Calculations with LDA in GPAW gave the band gap, density of states near the Fermi level and mean nearest-neighbour distance of the 10 crystals that contain strontium in this table.

```
crystal              band gap (eV)  DOS within 0.2 eV of the Fermi level (states/eV per atom)  mean nearest-neighbour distance (Å)
Sr2TiNbO6 (P4/mmm)             0.0                                                      0.180                               2.1035
SrAl2Si2 (P-3m1)               0.0                                                      0.152                               2.6230
Sr2Hg (I4/mmm)                 0.0                                                      0.744                               3.3237
SrMg (CsCl type)               0.0                                                      0.830                               3.5200
SrIr2 (cubic Laves)            0.0                                                      1.005                               2.8346
SrPd2Si2 (I4/mmm)              0.0                                                      0.557                               2.6033
SrCuP (P6_3/mmc)               0.0                                                      0.123                               2.5909
SrAg2Ge2 (I4/mmm)              0.0                                                      0.296                               2.6845
SrPb (Cmcm)                    0.0                                                      0.459                               3.2118
Sr2NbPbO6 (P4/mmm)             0.0                                                      0.087                               2.1803
```

Of these, SrMg has the largest mean nearest-neighbour distance (3.5200 Å) and Sr2TiNbO6 the smallest mean nearest-neighbour distance (2.1035 Å). As a tendency, the mean nearest-neighbour distance is larger where the density of states near the Fermi level is higher. The tendency does not hold for Sr2TiNbO6 against SrCuP. With a density of states near the Fermi level of 0.180 states/eV per atom against 0.123 states/eV per atom, Sr2TiNbO6 still has a mean nearest-neighbour distance of 2.1035 Å, which is smaller than the 2.5909 Å of SrCuP. The tendency fails for SrIr2 and Sr2Hg too. With 1.005 states/eV per atom against 0.744 states/eV per atom, the density of states near the Fermi level of SrIr2 is higher, yet its mean nearest-neighbour distance, 2.8346 Å, is smaller than the 3.3237 Å found for Sr2Hg.